# Crystals of space group P3m1: density of states near the Fermi level, density and volume per atom

Here we look at 19 crystals of space group P3m1. Their density of states near the Fermi level, density and volume per atom were calculated with r2SCAN+rVV10, using the unnamed plane-wave code, and are collected in the table.

```json
[
  {"crystal": "Hf2VCN2", "DOS within 0.2 eV of the Fermi level (states/eV per atom)": 0.36, "density (g/cm³)": 11.4, "volume per atom (Å³)": 10.8},
  {"crystal": "HfCuN2", "DOS within 0.2 eV of the Fermi level (states/eV per atom)": 0.87, "density (g/cm³)": 9.7, "volume per atom (Å³)": 11.6},
  {"crystal": "SiPb3C2", "DOS within 0.2 eV of the Fermi level (states/eV per atom)": 0.26, "density (g/cm³)": 9.2, "volume per atom (Å³)": 20.3},
  {"crystal": "Pt2TeSe2S", "DOS within 0.2 eV of the Fermi level (states/eV per atom)": 0.24, "density (g/cm³)": 9.1, "volume per atom (Å³)": 21.5},
  {"crystal": "Cr3RuCN3", "DOS within 0.2 eV of the Fermi level (states/eV per atom)": 0.70, "density (g/cm³)": 7.6, "volume per atom (Å³)": 8.5},
  {"crystal": "SnBiBr", "DOS within 0.2 eV of the Fermi level (states/eV per atom)": 0.42, "density (g/cm³)": 7.5, "volume per atom (Å³)": 29.9},
  {"crystal": "WSnSe4", "DOS within 0.2 eV of the Fermi level (states/eV per atom)": 0.25, "density (g/cm³)": 7.2, "volume per atom (Å³)": 23.7},
  {"crystal": "HfSnTe2Se2", "DOS within 0.2 eV of the Fermi level (states/eV per atom)": 0.15, "density (g/cm³)": 6.8, "volume per atom (Å³)": 28.9},
  {"crystal": "TiSnTe4", "DOS within 0.2 eV of the Fermi level (states/eV per atom)": 0.42, "density (g/cm³)": 6.1, "volume per atom (Å³)": 30.5},
  {"crystal": "WSnS4", "DOS within 0.2 eV of the Fermi level (states/eV per atom)": 0.22, "density (g/cm³)": 5.8, "volume per atom (Å³)": 20.7},
  {"crystal": "Ge2TeSe2S", "DOS within 0.2 eV of the Fermi level (states/eV per atom)": 0.40, "density (g/cm³)": 5.5, "volume per atom (Å³)": 23.3},
  {"crystal": "Ti2TeSe2S", "DOS within 0.2 eV of the Fermi level (states/eV per atom)": 0.32, "density (g/cm³)": 5.0, "volume per atom (Å³)": 22.7},
  {"crystal": "SiGe3C2", "DOS within 0.2 eV of the Fermi level (states/eV per atom)": 0.26, "density (g/cm³)": 4.9, "volume per atom (Å³)": 15.3},
  {"crystal": "ZrSi3Ge2C2", "DOS within 0.2 eV of the Fermi level (states/eV per atom)": 0.25, "density (g/cm³)": 4.8, "volume per atom (Å³)": 15.1},
  {"crystal": "NbSi2C3", "DOS within 0.2 eV of the Fermi level (states/eV per atom)": 0.35, "density (g/cm³)": 4.7, "volume per atom (Å³)": 10.9},
  {"crystal": "Si2SnC3", "DOS within 0.2 eV of the Fermi level (states/eV per atom)": 0.14, "density (g/cm³)": 4.6, "volume per atom (Å³)": 12.6},
  {"crystal": "SrGeCO", "DOS within 0.2 eV of the Fermi level (states/eV per atom)": 0.93, "density (g/cm³)": 4.1, "volume per atom (Å³)": 18.9},
  {"crystal": "Ti2VSe2S4", "DOS within 0.2 eV of the Fermi level (states/eV per atom)": 0.24, "density (g/cm³)": 4.1, "volume per atom (Å³)": 19.6},
  {"crystal": "AlBCS", "DOS within 0.2 eV of the Fermi level (states/eV per atom)": 0.27, "density (g/cm³)": 2.8, "volume per atom (Å³)": 12.1}
]
```

In this set, no crystal has a volume per atom above that of TiSnTe4 (30.5 Å³), and none has one below that of Cr3RuCN3 (8.5 Å³). Comparing the volume per atom and the density of states near the Fermi level column, we find no clear trend between them.